Crystals that contain mercury: calculated elastic constant C44, elastic constant C12 and density

The table lists the elastic constant C44, elastic constant C12 and density of 7 crystals that contain mercury, calculated with LDA in CP2K.

```
crystal,C44 (GPa),C12 (GPa),density (g/cm³)
CaHgSO (P6_3mc),13,61.9,6.32
Zn2CdHgTe4 (P3m1),16,37.8,6.51
HgO (rock salt),20,148.0,13.04
ZnHgSeS (R3m),20,46.1,6.75
Hg5Se2S3 (I-4m2),23,40.5,8.00
HgS (zinc blende),24,59.5,7.79
Hg2SeS (R-3m),29,65.8,10.10
```

The density spans from 6.32 g/cm³ for CaHgSO to 13.04 g/cm³ for HgO. A higher density is, in most cases, accompanied by a higher elastic constant C44. Compared with HgS, HgO has a higher density (13.04 g/cm³ against 7.79 g/cm³) but a lower elastic constant C44 (20 GPa against 24 GPa), contrary to the trend.